The volume per atom, lattice parameter c and density in this table come from PBE calculations in the unnamed plane-wave code and cover 9 crystals of space group P31m that contain phosphorus. The mean atomic mass column comes from the chemical formula alone.

```json
[
  {"crystal": "In6Sb3As2P", "volume per atom (Å³)": 32.42, "c (Å)": 7.41, "density (g/cm³)": 5.27, "mean atomic mass (u)": 102.92},
  {"crystal": "AlB2Sb3P6", "volume per atom (Å³)": 20.27, "c (Å)": 7.20, "density (g/cm³)": 4.09, "mean atomic mass (u)": 49.98},
  {"crystal": "Ga6Sb3As2P", "volume per atom (Å³)": 26.29, "c (Å)": 6.92, "density (g/cm³)": 5.08, "mean atomic mass (u)": 80.37},
  {"crystal": "Al3In3SbAs2P3", "volume per atom (Å³)": 25.83, "c (Å)": 6.91, "density (g/cm³)": 4.23, "mean atomic mass (u)": 65.83},
  {"crystal": "Al6Sb3As2P", "volume per atom (Å³)": 26.19, "c (Å)": 6.91, "density (g/cm³)": 3.74, "mean atomic mass (u)": 59.00},
  {"crystal": "Al5BP6", "volume per atom (Å³)": 19.12, "c (Å)": 6.20, "density (g/cm³)": 2.40, "mean atomic mass (u)": 27.63},
  {"crystal": "Ga2InB3P3N3", "volume per atom (Å³)": 12.68, "c (Å)": 5.49, "density (g/cm³)": 4.60, "mean atomic mass (u)": 35.14},
  {"crystal": "B6Sb2PN3", "volume per atom (Å³)": 10.94, "c (Å)": 5.22, "density (g/cm³)": 4.83, "mean atomic mass (u)": 31.78},
  {"crystal": "B6SbP2N3", "volume per atom (Å³)": 9.82, "c (Å)": 5.04, "density (g/cm³)": 4.10, "mean atomic mass (u)": 24.22}
]
```

Crystals with a larger volume per atom mostly have a larger lattice parameter c as well, though not in every case. One case against the trend: for Al6Sb3As2P the volume per atom is 26.19 Å³ and the lattice parameter c is 6.91 Å, for AlB2Sb3P6 the volume per atom is 20.27 Å³ and the lattice parameter c is 7.20 Å. The larger volume per atom here comes with the smaller lattice parameter c. Of the entries, 3 contain nitrogen. Their mean lattice parameter c is 5.25 Å, while the other crystals come to 6.92 Å. In the series Al6Sb3As2P 6.91 Å, Ga6Sb3As2P 6.92 Å, In6Sb3As2P 7.41 Å, only one element changes, moving down its group, and the lattice parameter c goes up every time.